Calculations with rigid-ion Morse in LAMMPS supply the mean nearest-neighbour distance and surface energy of the 12 films that contain germanium gathered in the following table.

```
crystal         crystal structure    film  mean nearest-neighbour distance (Å)  surface energy (J/m²)
ZrGeO4(010)                  Cmmm  16.9 Å                                1.920                  2.160
BaGeO3(001)            P2_12_12_1  12.8 Å                                1.894                  0.493
GeSnO4(001)               P-42_1m  12.2 Å                                1.888                  2.816
TiGeO4(100)                  Cmmm  13.0 Å                                1.855                  1.841
GeO2(110)                  rutile  15.9 Å                                1.847                  1.925
MgGeO3(001)                  C2/m  11.8 Å                                1.834                  1.127
SiGeSn2O8(010)               Cmm2   9.6 Å                                1.828                  1.838
ZrSiGe2O8(010)               Cmmm   9.6 Å                                1.828                  1.906
ZnGeO3(11-20)                 R3c   5.1 Å                                1.822                  1.731
Li2GeO3(100)               Cmc2_1  14.4 Å                                1.782                  0.726
Al4GeO8(001)                 C2/m  15.1 Å                                1.749                  2.408
SiGeO4(100)                Pmn2_1   5.5 Å                                1.670                  1.258
```

Here the surface energy and the mean nearest-neighbour distance appear to vary independently of each other. With 1.920 Å, ZrGeO4(010) has the largest mean nearest-neighbour distance in the table, and SiGeO4(100) has the smallest, at 1.670 Å.